Ionisation energy and band gap calculated for films with (11-20) faces that contain tin

Using GPAW 26.7.0 with HSE06@PBE, we computed the ionisation energy and band gap of 12 films with (11-20) faces that contain tin. The results are listed in the table. The crystal structures used here had been relaxed beforehand with r2SCAN.

| crystal | crystal structure | film | ionisation energy (eV) | band gap (eV) |
|---|---|---|---|---|
| Si4GeSn(11-20) | P3m1 | 4.0 Å, H-capped | 5.425 | 2.701 |
| SiSn(11-20) | wurtzite | 6.3 Å, H-capped | 5.389 | 2.568 |
| GeSnSeS(11-20) | R3m | 4.0 Å | 5.229 | 1.691 |
| Ge2SnTe2Se(11-20) | P3m1 | 4.2 Å | 5.113 | 1.354 |
| GeSnTeSe(11-20) | R3m | 4.2 Å | 5.077 | 1.378 |
| Si5Sn(11-20) | P3m1 | 8.0 Å, H-capped | 5.036 | 1.788 |
| GeSn2Te2Se(11-20) | P3m1 | 8.5 Å | 4.979 | 1.126 |
| Si3Ge2Sn(11-20) | P3m1 | 8.1 Å, H-capped | 4.938 | 1.798 |
| SnPb2Te2Se(11-20) | P-3m1 | 8.9 Å | 4.814 | 1.169 |
| Sn3TeSe2(11-20) | P-3m1 | 8.7 Å | 4.791 | 1.145 |
| Sn2TeSe(11-20) | R-3m | 8.7 Å | 4.790 | 1.099 |
| SnPbTeSe(11-20) | R3m | 6.6 Å | 4.693 | 0.853 |

Of all the crystals in the table, Si4GeSn(11-20) had the largest band gap (2.701 eV), and SnPbTeSe(11-20) had the smallest band gap (0.853 eV). I found that a larger band gap usually went together with a higher ionisation energy. Si3Ge2Sn(11-20) and Ge2SnTe2Se(11-20) went against this. With 1.798 eV, Si3Ge2Sn(11-20) had a larger band gap than Ge2SnTe2Se(11-20), which had 1.354 eV. Even so, the ionisation energy of Si3Ge2Sn(11-20), 4.938 eV, was lower than that of Ge2SnTe2Se(11-20), 5.113 eV. Splitting the table into the 8 crystals that contain selenium and the rest gave a mean band gap of 1.227 eV for the first group and 2.214 eV for the second.